Table of formation energy, bulk modulus, elastic constant C13 and shear modulus for crystals that contain tellurium

Here you will find 11 crystals that contain tellurium, each with its formation energy, bulk modulus, elastic constant C13 and shear modulus as calculated in UPET at the PET-OMat-S level.

```
crystal,structure,formation energy (eV/atom),bulk modulus (GPa),C13 (GPa),shear modulus (GPa)
NaBiTe2,P3m1,-0.402,15.03,6.86,3.4
Fe5NiTe6,P-3m1,0.044,34.82,12.82,35.8
MgCd3Hg3Te7,R3m,-0.388,33.28,20.38,13.2
PtGeTeSe,P4/mmm,-0.137,83.77,22.67,32.3
Hg4Te2SeS,P3m1,-0.132,37.60,24.93,13.2
TiSn3Te4S4,R3m,-0.414,31.25,25.30,4.2
Zn8Te3Se4S,P3m1,-0.599,50.49,28.52,23.3
Zn2HgTe2Se,I-4m2,-0.409,42.03,33.14,19.8
AlInCu2Te4,I-4,-0.310,45.75,37.52,20.1
NiGeTeS,R3m,-0.072,67.97,54.80,29.0
NiCuTeSe,R3m,-0.076,85.07,70.49,28.8
```

Of all the crystals listed, NiCuTeSe comes out with the highest bulk modulus (85.07 GPa), while NaBiTe2 has the lowest (15.03 GPa). A higher shear modulus tends to come with a higher bulk modulus in this table. Fe5NiTe6 does not fit this tendency. Its shear modulus is higher than that of Zn8Te3Se4S (35.8 GPa against 23.3 GPa), yet its bulk modulus is lower (34.82 GPa against 50.49 GPa). Splitting the table helps here: 5 crystals contain selenium, with a mean bulk modulus of 59.79 GPa, against 38.02 GPa for the others.